## Point defects in crystals that contain aluminium compared by density of states near the Fermi level and substitution energy

Calculations with PBEsol in VASP provide the density of states near the Fermi level and substitution energy of the 14 point defects in crystals that contain aluminium shown in the table below.

| crystal | crystal structure | defect | DOS within 0.4 eV of the Fermi level (states/eV per atom) | substitution energy (eV) |
|---|---|---|---|---|
| V3Al | Pm-3n | Cd-doped, cell of 32 atoms | 1.43 | 1.480 |
| AlIn2SbP2 | P3m1 | Te-doped, cell of 24 atoms | 0.18 | 0.812 |
| TiNbAl12W2 | I4/mmm | Ga-doped, cell of 32 atoms | 0.32 | 0.123 |
| TiAl6Mo | C2/m | Zn-doped, cell of 24 atoms | 0.31 | 0.195 |
| Al3Pt2 | P-3m1 | Ni-doped, cell of 30 atoms | 0.20 | 1.084 |
| Al6Co | I4/mmm | Au-doped, cell of 35 atoms | 0.43 | 0.912 |
| AlPt | P2_13 | Pb-doped, cell of 32 atoms | 0.13 | 2.999 |
| AlCoCu2 | P4mm | Mn-doped, cell of 32 atoms | 0.57 | 0.055 |
| SrAl4 | I4/mmm | La-doped, cell of 25 atoms | 0.33 | −0.521 |
| Li5Al4 | P-3m1 | Zn-doped, cell of 36 atoms | 0.18 | −0.099 |
| Nb6AlGa | Pm-3 | Pb-doped, cell of 32 atoms | 1.21 | 1.143 |
| YAlRu3Si | P-6m2 | Sc-doped, cell of 36 atoms | 0.93 | 0.694 |
| Al4CuRh | I422 | Mn-doped, cell of 24 atoms | 0.44 | 0.473 |
| HfAl3 | I4/mmm | Ga-doped, cell of 32 atoms | 0.27 | −0.124 |

Within this set of crystals, the density of states near the Fermi level does not appear to depend on the substitution energy in any systematic way. Of the crystals listed, Cd-doped V3Al has the highest density of states near the Fermi level, at 1.43 states/eV per atom, and Pb-doped AlPt the lowest density of states near the Fermi level, at 0.13 states/eV per atom.